Below are the mean nearest-neighbour distance, ionisation energy, band gap and surface energy of 8 films that contain oxygen. They were calculated with PBE. The program was CP2K.

```
crystal       crystal structure    film  mean nearest-neighbour distance (Å)  ionisation energy (eV)  band gap (eV)  surface energy (J/m²)
YCuO2(11-20)               R-3m   3.5 Å                                1.898                     4.9           2.47                    0.8
LaTaO4(100)               I-4m2   6.0 Å                                2.000                     5.0           1.76                    0.6
ZnO(001)              rock salt   6.4 Å                                2.155                     5.2           0.62                    0.6
YTaO4(100)                I-4m2   6.0 Å                                1.971                     5.5           1.79                    0.8
PbCO3(010)                 Pnma   7.9 Å                                1.537                     6.8           3.48                    0.4
HfO2(101)              P4_2/nmc   8.8 Å                                2.040                     7.0           4.40                    1.2
GeO2(001)                rutile   7.2 Å                                1.855                     7.1           0.40                    2.0
YNbO4(001)                 P2/c  10.5 Å                                1.959                     7.2           3.41                    0.8
```

No crystal in the table has a band gap above that of HfO2(101), which is 4.40 eV. None has a band gap below that of GeO2(001), which is 0.40 eV. The band gap does not follow the ionisation energy in any clear way here.